For 12 crystals of space group I-4m2, the table gives the volume per atom and density. These are calculated values, obtained with PBEsol in SIESTA 5.4.2. Note the difference in origin: the mean atomic mass follows from the formula, while the other values were calculated.

```
crystal    volume per atom (Å³)  density (g/cm³)  mean atomic mass (u)
RbCd2AsSe                32.505             4.74                  92.8
RbHg2AsSe                32.368             6.57                 128.1
GeBiSbTe4                32.284             6.71                 130.5
RbZn2AsSe                27.594             4.45                  74.0
Hg7Se2S5                 26.663             7.66                 123.0
Ga2InAs3                 24.852             5.33                  79.8
Al2InAs3                 24.818             4.39                  65.6
InSnO4                   14.979             5.50                  49.6
ZrWO4                    12.499             7.51                  56.5
CoSbO4                   11.945             5.67                  40.8
Ta2Nb2CN2                11.874            11.74                  84.0
Hf2TiSiO8                11.363             6.83                  46.7
```

The volume per atom is largest for RbCd2AsSe, at 32.505 Å³, and smallest for Hf2TiSiO8, at 11.363 Å³. There is a tendency for the volume per atom and the mean atomic mass to rise together: crystals with a larger volume per atom usually have a higher mean atomic mass. Al2InAs3 and Ta2Nb2CN2 go against the tendency. Although the volume per atom of Al2InAs3 is larger (24.818 Å³ versus 11.874 Å³), its mean atomic mass is lower than that of Ta2Nb2CN2 (65.6 u versus 84.0 u). The mean volume per atom is 12.697 Å³ for the 4 crystals that contain oxygen and 26.620 Å³ for all the others.